### Crystals that contain nitrogen: densities of states near the Fermi level

For 10 crystals that contain nitrogen we have calculated the densities of states near the Fermi level with optB86b-vdW, using VASP 6.6.1, and the results are collected in the following table. The crystal structures had been relaxed beforehand with another method, PBEsol. Unlike the other columns, the mean atomic mass is not calculated but follows from the formula alone.

```
crystal    structure  mean atomic mass (u)  DOS within 0.2 eV of the Fermi level (states/eV per atom)
Ta2N        I4_1/amd                   125                                                       0.39
TaW3CN3         P3m1                    98                                                       0.74
TaN          WC type                    97                                                       0.03
ZrHf2WN4        P2/m                    86                                                       0.29
ZrHf2TiN4       P2/m                    69                                                       0.36
Zr2HfN3         Immm                    67                                                       0.32
TaNb4N5       I4/mmm                    62                                                       0.48
Ga2AsN          P3m1                    57                                                       0.14
Ti2N        I4_1/amd                    37                                                       0.44
TiN        rock salt                    31                                                       0.41
```

Of all the crystals in the table, TaW3CN3 has the highest density of states near the Fermi level, 0.74 states/eV per atom, and TaN the lowest, 0.03 states/eV per atom. In this set of crystals, knowing the mean atomic mass tells us little about the density of states near the Fermi level. The two show no clear connection. The mean atomic mass of TaW3CN3 (98 u) is close to that of TaN (97 u). Their density of states near the Fermi level, however, differs clearly, 0.74 states/eV per atom against 0.03 states/eV per atom.